Net spin moment per atom, degree of spin polarisation near the Fermi level and density of states near the Fermi level across a set of crystals of space group Cmmm

The table below lists the calculated net spin moment per atom, degree of spin polarisation near the Fermi level and density of states near the Fermi level of 12 crystals of space group Cmmm, obtained with PBE in Quantum ESPRESSO 7.5.

| crystal | net moment per atom (μB) | degree of spin polarisation (%) | DOS within 0.2 eV of the Fermi level (states/eV per atom) |
|---|---|---|---|
| Ni5Pt | 0.628 | 77.0 | 1.63 |
| CoCu | 0.835 | 67.6 | 1.00 |
| FeCoPd2 | 1.432 | 69.6 | 0.94 |
| FeCo2Ni | 1.656 | 67.7 | 0.91 |
| FeCoPt2 | 1.452 | 59.5 | 0.89 |
| VMoSe4 | 0.069 | 11.7 | 0.88 |
| Al2CoCuRu2 | 0.266 | 23.8 | 0.81 |
| PtMoSe4 | 0.118 | 5.0 | 0.79 |
| FeCoNi2 | 1.460 | 61.8 | 0.78 |
| Mn3FeNi4 | 2.082 | 60.0 | 0.78 |
| MgCuF4 | 0.167 | 100.0 | 0.55 |
| FeNiH4 | 0.428 | 73.0 | 0.54 |

Within this table, the net spin moment per atom and the degree of spin polarisation near the Fermi level show no clear relation to each other. At one end of the range sits MgCuF4, with a degree of spin polarisation near the Fermi level of 100.0 %. At the other end is PtMoSe4, with 5.0 %.